For 8 crystals that contain lead we calculated the c-axis thermal expansion coefficient at 300 K and elastic constant C12 with PET-OMAD-S in UPET, and the table collects those values.

```
crystal,c-axis thermal expansion coefficient at 300 K (×10⁻⁶/K),C12 (GPa)
MgPb2SeS2 (P-3m1),19.47,36.2
PtPb (NiAs type),1.77,91.9
SnPbTe2 (R-3m),99.78,17.9
PbSnS2 (R-3m),23.57,28.3
CdPb2SeS2 (P-3m1),75.84,46.0
SnPb2Se3 (P-3m1),17.32,24.7
CdPb2Se3 (P-3m1),54.41,40.0
MgPb2Se3 (P-3m1),-69.97,29.1
```

For c-axis thermal expansion coefficient at 300 K and elastic constant C12, there's no clear pattern across the table. Averaged over the 3 crystals that contain tin, the elastic constant C12 is 23.6 GPa, while the others come to 48.6 GPa.